The table lists the outward shift of the neighbours, defect formation energy and maximum shift of a host atom of 18 point defects in crystals that contain tin. All values were calculated with PBEsol in the unnamed plane-wave code.

| crystal | crystal structure | defect | mean outward shift of neighbours (Å) | defect formation energy (eV) | max. shift of a host atom (Å) |
|---|---|---|---|---|---|
| SiGeSn | P3m1 | Ge vacancy (next to 4 Si), cell of 23 atoms | −0.6 | 1.75 | 2.12 |
| SiGeSn2 | P3m1 | Sn vacancy (site 3 of 4), cell of 31 atoms | −0.5 | 2.49 | 0.69 |
| Ge2Sn3C | P3m1 | Ge vacancy (site 2 of 2), cell of 23 atoms | −0.4 | 0.74 | 0.50 |
| Si3Ge4Sn | P-43m | Sn vacancy, cell of 31 atoms | −0.3 | 2.52 | 0.33 |
| CdCu2SnO4 | P312 | O vacancy (3-fold site), cell of 23 atoms | −0.1 | 3.37 | 0.54 |
| Si14SnC | P-42m | Si vacancy (site 2 of 5), cell of 31 atoms | −0.1 | 2.60 | 0.18 |
| Sn3Pb3Te2SeS3 | Cm | S vacancy (site 2 of 2), cell of 35 atoms | −0.1 | 2.04 | 0.27 |
| Si3SnC4 | P3m1 | Sn vacancy, −1.5% biaxial strain in the (0001) plane, cell of 31 atoms | −0.1 | 3.85 | 0.16 |
| SnPbSe2 | Cm | Se-on-Pb antisite (site 3 of 3), cell of 24 atoms | 0.0 | 2.10 | 0.24 |
| Nb3Sn | Pm-3n | Nb-on-Sn antisite, cell of 32 atoms | 0.0 | 0.67 | 0.03 |
| NiCuPd4Sn2 | Pmmm | Pd-on-Sn antisite, cell of 32 atoms | 0.0 | 1.17 | 0.06 |
| Ti3Sn | Cu3Au type | Sn vacancy, cell of 31 atoms | 0.0 | 3.59 | 0.00 |
| SnSb2Te4 | – | Te-on-Sn antisite, sheet, cell of 28 atoms | 0.0 | 1.51 | 0.24 |
| GeSn3O8 | P2/m | Sn vacancy (site 1 of 2), cell of 47 atoms | 0.0 | 12.54 | 0.08 |
| Cu6SnO8 | Fm-3m | Sn-on-Cu antisite, cell of 30 atoms | 0.1 | −0.65 | 0.09 |
| Ba2ZrSnO6 | Fm-3m | Sn vacancy, cell of 39 atoms | 0.1 | 11.41 | 0.12 |
| AuSn2 | Pbca | Sn-on-Au antisite, cell of 24 atoms | 0.1 | 0.56 | 0.38 |
| SnC | P6_3mc | Sn vacancy (site 2 of 2), +0.8% biaxial strain in the (0001) plane, cell of 31 atoms | 0.2 | 6.21 | 0.25 |

Knowing the maximum shift of a host atom of a crystal here gave no clear indication of its defect formation energy. The mean defect formation energy was 6.67 eV for the 4 crystals that contain oxygen and 2.27 eV for the rest.

The energies listed are for neutral defects, taking the pure elements as the source and sink of exchanged atoms.